## The mean nearest-neighbour distance and band gap of crystals that contain silicon

The table below holds the mean nearest-neighbour distance and band gap of 8 crystals that contain silicon. All values were calculated with GAM in VASP.

| crystal | structure | mean nearest-neighbour distance (Å) | band gap (eV) |
|---|---|---|---|
| PtSi2 | fluorite | 2.4765 | 0.0 |
| PdPt3Si8 | C2/m | 2.3578 | 0.0 |
| BeSiN2 | I-42d | 1.7566 | 4.1 |
| TaVSi2As2 | P4mm | 2.5084 | 0.0 |
| SiO2 | P3_221 | 1.6096 | 5.8 |
| HfSiO4 | I4_1/amd | 1.7096 | 5.3 |
| NiSi2 | fluorite | 2.3061 | 0.0 |
| TiPtSi | half-Heusler | 2.5380 | 0.5 |

Crystals with a larger band gap tend to have a smaller mean nearest-neighbour distance. A counterexample is TiPtSi, whose band gap of 0.5 eV is larger than the 0.0 eV of PdPt3Si8, while its mean nearest-neighbour distance, 2.5380 Å, is larger than the 2.3578 Å found for PdPt3Si8. The mean nearest-neighbour distance ranges from 1.6096 Å for SiO2 to 2.5380 Å for TiPtSi.